# Calculated values of maximum atomic spin moment and gap between filled and empty levels across point defects in crystals that contain yttrium

This table summarises the maximum atomic spin moment and gap between filled and empty levels of 7 point defects in crystals that contain yttrium. Each value comes from a PBEsol calculation run in CP2K 2026.2. The geometries used here were obtained from an earlier relaxation with r2SCAN.

| crystal | crystal structure | defect | max. spin moment of an atom (μB) | gap between filled and empty levels (eV) |
|---|---|---|---|---|
| YAlO3 | R32 | 16.7% N | 0.8 | 0.36 |
| YNbO4 | C2/c | 3.12% N | 0.8 | 0.59 |
| Y2TaNbO8 | P2 | 12.5% N | 0.7 | 0.08 |
| YScO3 | P2_1/m | Y vacancy, cell of 29 atoms | 0.4 | 0.40 |
| YScInN3 | Cm | C-doped, cell of 24 atoms | 0.4 | 0.00 |
| YGa2InN4 | I-4 | Ca-doped, cell of 32 atoms | 0.2 | 0.00 |
| YAsO4 | I4_1/a | Ca-doped, cell of 24 atoms | 0.1 | 0.00 |

As a rule, though not in every case, the gap between filled and empty levels is larger where the maximum atomic spin moment is larger. Y2TaNbO8 with 12.5% N and the Y vacancy in YScO3 go against this tendency. Y2TaNbO8 with 12.5% N has the larger maximum atomic spin moment (0.7 μB against 0.4 μB), yet its gap between filled and empty levels is smaller (0.08 eV against 0.40 eV).